This table contains 8 crystals of space group P-3m1. Their maximum zone-centre phonon frequency without LO shift and elastic constant C11 were computed in LAMMPS 22 Jul 2025 with EAM.

```json
[
  {"crystal": "Co3Pd2", "max. phonon at Γ, no LO shift (cm⁻¹)": 312, "C11 (GPa)": 270.61},
  {"crystal": "Co5Pd", "max. phonon at Γ, no LO shift (cm⁻¹)": 317, "C11 (GPa)": 256.80},
  {"crystal": "Co2NiCu3", "max. phonon at Γ, no LO shift (cm⁻¹)": 306, "C11 (GPa)": 258.42},
  {"crystal": "Fe2Ni9Pt", "max. phonon at Γ, no LO shift (cm⁻¹)": 317, "C11 (GPa)": 312.57},
  {"crystal": "FeCo3", "max. phonon at Γ, no LO shift (cm⁻¹)": 308, "C11 (GPa)": 238.52},
  {"crystal": "Fe5Ni", "max. phonon at Γ, no LO shift (cm⁻¹)": 270, "C11 (GPa)": 213.09},
  {"crystal": "CoCu", "max. phonon at Γ, no LO shift (cm⁻¹)": 296, "C11 (GPa)": 233.23},
  {"crystal": "CoCuPd", "max. phonon at Γ, no LO shift (cm⁻¹)": 274, "C11 (GPa)": 238.17}
]
```

Where the elastic constant C11 is higher, the maximum zone-centre phonon frequency without LO shift is mostly higher too. An exception is found in Co3Pd2 and Co5Pd: the elastic constant C11 of Co3Pd2 is higher (270.61 GPa against 256.80 GPa), yet its maximum zone-centre phonon frequency without LO shift is lower (312 cm⁻¹ against 317 cm⁻¹).